## Crystals with the rutile structure compared by lattice parameter a and maximum zone-centre phonon frequency without LO shift

For 6 crystals with the rutile structure we calculated lattice parameter a and maximum zone-centre phonon frequency without LO shift with rev-vdW-DF2, using VASP, and collected the results in the table.

```
crystal   a (Å)  max. phonon at Γ, no LO shift (cm⁻¹)
MnBr2    6.3802                                 186.1
SnO2     4.7955                                 724.1
CrBr2    6.3538                                 227.3
GeO2     4.4699                                 814.0
FeBr2    6.2156                                 193.0
SrBr2    7.0735                                 147.9
```

There is a tendency for the maximum zone-centre phonon frequency without LO shift to be lower in crystals whose lattice parameter a is larger. The tendency does not hold for CrBr2 and FeBr2. The lattice parameter a of CrBr2 is larger, at 6.3538 Å against 6.2156 Å, but its maximum zone-centre phonon frequency without LO shift is higher: 227.3 cm⁻¹ against 193.0 cm⁻¹. The largest lattice parameter a in the table belongs to SrBr2, at 7.0735 Å. At the other end is GeO2, with 4.4699 Å.